# Computed formation energy, band gap and volume per atom of crystals that contain selenium

The following formation energy, band gap and volume per atom values were obtained from VASP calculations with PBE. The set comprised 7 crystals that contain selenium.

| crystal | formation energy (eV/atom) | band gap (eV) | volume per atom (Å³) |
|---|---|---|---|
| GaSe (NiAs type) | -0.351 | 0.000 | 21.56 |
| SnPbSeS (P4/mmm) | -0.476 | 0.000 | 27.53 |
| Zn2Ge2Te3Se (P4/mmm) | -0.153 | 0.000 | 24.47 |
| Ge8Sn4Te8Se3S (P3m1) | -0.197 | 0.521 | 28.24 |
| RbKSeBr6 (P4_2/mmc) | -1.004 | 1.706 | 34.73 |
| Sc2PbB2Se7 (R32) | -0.630 | 1.882 | 34.62 |
| SrSeO4 (F-43m) | -1.375 | 2.933 | 18.16 |

Crystals with a larger band gap generally had a lower formation energy. The trend did not hold for Ge8Sn4Te8Se3S compared with SnPbSeS. Although Ge8Sn4Te8Se3S had the larger band gap (0.521 eV versus 0.000 eV), its formation energy (-0.197 eV/atom) was higher than that of SnPbSeS (-0.476 eV/atom).

It was taken into account that PBE usually gives band gaps below the measured values.